### Results for crystals that contain platinum: formation energy, density and mean nearest-neighbour distance

Listed below are 14 crystals that contain platinum together with their formation energy, density and mean nearest-neighbour distance. These values were obtained from r2SCAN calculations in VASP. It should be kept in mind that the mean atomic mass follows from the composition and was not calculated.

```
crystal	formation energy (eV/atom)	mean atomic mass (u)	density (g/cm³)	mean nearest-neighbour distance (Å)
PtIrSi2 (Pmn2_1)	-0.78	111	12.58	2.4030
PtS (P4_2/mmc)	-0.55	114	10.10	2.3217
Fe3Co2Pt (P-3m1)	-0.20	80	10.71	2.4562
Pt4SiSn3 (Pm)	-0.54	146	12.98	2.5766
PdPt3Ge4 (Pm)	-0.48	123	12.45	2.4832
CoPt2Si6 (Immm)	-0.45	69	7.77	2.3439
BaSrPt10 (P6/mmm)	-0.58	181	15.79	2.7705
MnPtBi (P4_2/mmc)	-0.26	153	11.41	2.7924
Zr5Hf5Pt6 (Amm2)	-0.93	157	13.43	2.7709
Pd7PtMo4 (C2)	-0.13	110	12.30	2.7262
Rb2Pt3Se2S2 (Cmmm)	-0.83	109	6.78	2.6895
Ni2PtIrSi4 (Pm)	-0.61	77	9.54	2.3490
PtSe (P4_2/mmc)	-0.38	137	10.51	2.4400
NbAlCoPt (Pmmm)	-0.40	93	10.85	2.6366
```

The values of formation energy do not follow those of mean atomic mass in any recognizable pattern here. For Pd7PtMo4 and Rb2Pt3Se2S2, the mean atomic mass differs only slightly (110 u against 109 u), whereas the formation energy differs markedly (-0.13 eV/atom against -0.83 eV/atom).